Below are the degree of spin polarisation near the Fermi level and maximum atomic spin moment for 10 crystals that contain chromium, calculated with r2SCAN as implemented in VASP. The geometries used here come from an earlier relaxation with PBEsol. The mean atomic mass in the table is not a calculated result but follows directly from the formula.

| crystal | structure | degree of spin polarisation (%) | mean atomic mass (u) | max. spin moment of an atom (μB) |
|---|---|---|---|---|
| KCrCl3 | cubic perovskite | 100 | 39 | 3.79 |
| Nb2CrCN2 | Imm2 | 22 | 46 | 2.50 |
| MnCrAsP | P3m1 | 13 | 53 | 2.92 |
| CrAs | Pnma | 13 | 63 | 2.79 |
| CrWN2 | R-3m | 34 | 66 | 2.83 |
| CrCoBr4 | Cmmm | 100 | 72 | 3.29 |
| TaCrWN3 | P-6 | 72 | 76 | 2.46 |
| CrCdTe2 | R3m | 100 | 105 | 3.80 |
| CrHg2Ge2 | Imm2 | 25 | 120 | 3.99 |
| CrPb2 | P6_222 | 8 | 155 | 4.13 |

Comparing the degree of spin polarisation near the Fermi level with the mean atomic mass row by row, no consistent pattern shows up.